This table covers volume per atom, density and formation energy for 11 crystals of space group I4/mmm that contain oxygen. The numbers come from calculations. They were run in SevenNet with SevenNet-0. The atomic mass values are not results of the calculations. They follow from the composition in the formula.

| crystal | mean atomic mass (u) | volume per atom (Å³) | density (g/cm³) | formation energy (eV/atom) |
|---|---|---|---|---|
| Hf2GeO6 | 58.4 | 10.5 | 9.27 | -2.6629 |
| La2BiO2 | 103.8 | 24.0 | 7.19 | -2.7230 |
| Ba4Hf2TiNbO12 | 62.0 | 14.3 | 7.18 | -3.1919 |
| Y2BiO2 | 83.8 | 20.8 | 6.68 | -2.7086 |
| Sr3Ru2O7 | 48.1 | 13.6 | 5.89 | -1.9737 |
| Ta2O5 | 63.1 | 19.3 | 5.44 | -2.7831 |
| Ba3SO2 | 79.3 | 26.5 | 4.96 | -2.2939 |
| NaAgO | 49.0 | 17.9 | 4.53 | -0.8446 |
| RbAgO | 69.8 | 25.9 | 4.48 | -0.8018 |
| SrLi2Nb2O7 | 33.3 | 12.4 | 4.46 | -2.6380 |
| KAgO | 54.3 | 23.2 | 3.89 | -0.8401 |

Hf2GeO6 has the highest density in the table, at 9.27 g/cm³. KAgO has the lowest, at 3.89 g/cm³. The formation energy tends to go against the density. Crystals whose density is higher mostly have a formation energy that is lower. Not every pair fits. Hf2GeO6 has the higher density, 9.27 g/cm³ compared with 5.44 g/cm³ for Ta2O5. Its formation energy, -2.6629 eV/atom, is higher than the -2.7831 eV/atom of Ta2O5. A further exception follows. For Sr3Ru2O7, the density is 5.89 g/cm³. For SrLi2Nb2O7, it is 4.46 g/cm³. So Sr3Ru2O7 has the higher density. But the formation energy of Sr3Ru2O7 is higher, at -1.9737 eV/atom against -2.6380 eV/atom for SrLi2Nb2O7. Split the table into two groups. The 3 crystals that contain silver have a mean density of 4.30 g/cm³. The rest average 6.38 g/cm³.